Calculations with PBE in VASP 6.6.1 were made for 9 films with (100) faces that contain oxygen, and the mean nearest-neighbour distance, minimum direct gap and surface energy obtained from them are listed below.

```json
[
  {"crystal": "Na2LiCo3O6(100)", "crystal structure": "C2/m", "film": "18.9 Å", "mean nearest-neighbour distance (Å)": 1.99, "minimum direct gap (eV)": 0.61, "surface energy (J/m²)": 0.69},
  {"crystal": "ZrTiO4(100)", "crystal structure": "P-42_1m", "film": "7.2 Å", "mean nearest-neighbour distance (Å)": 1.92, "minimum direct gap (eV)": 2.55, "surface energy (J/m²)": 0.85},
  {"crystal": "HfTiO4(100)", "crystal structure": "P2_1", "film": "4.9 Å", "mean nearest-neighbour distance (Å)": 1.92, "minimum direct gap (eV)": 2.79, "surface energy (J/m²)": 1.11},
  {"crystal": "MgSiO3(100)", "crystal structure": "C2/m", "film": "18.8 Å", "mean nearest-neighbour distance (Å)": 1.72, "minimum direct gap (eV)": 4.53, "surface energy (J/m²)": 0.12},
  {"crystal": "CuBiSeO(100)", "crystal structure": "P4/nmm", "film": "4.0 Å", "mean nearest-neighbour distance (Å)": 2.25, "minimum direct gap (eV)": 0.49, "surface energy (J/m²)": 0.32},
  {"crystal": "Zr2SiSnO8(100)", "crystal structure": "I-4m2", "film": "6.8 Å", "mean nearest-neighbour distance (Å)": 1.86, "minimum direct gap (eV)": 2.38, "surface energy (J/m²)": 0.48},
  {"crystal": "MgZnO2(100)", "crystal structure": "C2/m", "film": "12.9 Å", "mean nearest-neighbour distance (Å)": 2.13, "minimum direct gap (eV)": 2.28, "surface energy (J/m²)": 0.73},
  {"crystal": "TaNbO5(100)", "crystal structure": "Pmn2_1", "film": "3.9 Å", "mean nearest-neighbour distance (Å)": 1.86, "minimum direct gap (eV)": 2.84, "surface energy (J/m²)": 0.52},
  {"crystal": "CsLiTeO4(100)", "crystal structure": "I-4", "film": "6.0 Å", "mean nearest-neighbour distance (Å)": 1.98, "minimum direct gap (eV)": 3.05, "surface energy (J/m²)": 0.19}
]
```

- Of all the crystals listed, MgSiO3(100) had the largest minimum direct gap and CuBiSeO(100) the smallest.
- As a tendency, the mean nearest-neighbour distance decreased across the table as the minimum direct gap increased.
- One exception was CsLiTeO4(100): its minimum direct gap was larger than that of Zr2SiSnO8(100) (3.05 eV against 2.38 eV), yet its mean nearest-neighbour distance, 1.98 Å, was larger than the 1.86 Å of Zr2SiSnO8(100).